Films that contain cadmium: minimum direct gap and ionisation energy

The following values of minimum direct gap and ionisation energy were calculated for 9 films that contain cadmium with SCAN, using VASP 6.6.1. The geometries used here had been relaxed with PBE.

| crystal | crystal structure | film | minimum direct gap (eV) | ionisation energy (eV) |
|---|---|---|---|---|
| Mg2ZnCdO4(11-20) | P3m1 | 6.7 Å | 1.93 | 5.956 |
| MgCdSe2(11-20) | P3m1 | 8.6 Å | 2.44 | 6.375 |
| Cd6Te5Se(10-10) | P31m | 6.9 Å | 1.94 | 5.771 |
| Cd5Te4S(11-20) | R3m | 4.6 Å | 2.21 | 5.725 |
| ZnCdBrN(11-20) | R3m | 5.2 Å | 1.23 | 5.170 |
| CdS(11-20) | wurtzite | 10.5 Å | 2.07 | 6.348 |
| CdSiN2(11-20) | R3m | 9.5 Å | 0.52 | 5.155 |
| Zn2Cd3TeSe4(010) | Cm | 6.5 Å | 1.86 | 5.827 |
| CdTe(110) | zinc blende | 11.7 Å | 1.50 | 5.484 |

As a rule, though with exceptions, the crystals with a higher ionisation energy also have a larger minimum direct gap. The tendency does not hold for Mg2ZnCdO4(11-20) and Cd5Te4S(11-20). The ionisation energy of Mg2ZnCdO4(11-20) is higher, 5.956 eV against 5.725 eV, but its minimum direct gap, 1.93 eV, is smaller than that of Cd5Te4S(11-20), 2.21 eV. Of the crystals listed, MgCdSe2(11-20) has the highest ionisation energy (6.375 eV) and CdSiN2(11-20) the lowest ionisation energy (5.155 eV).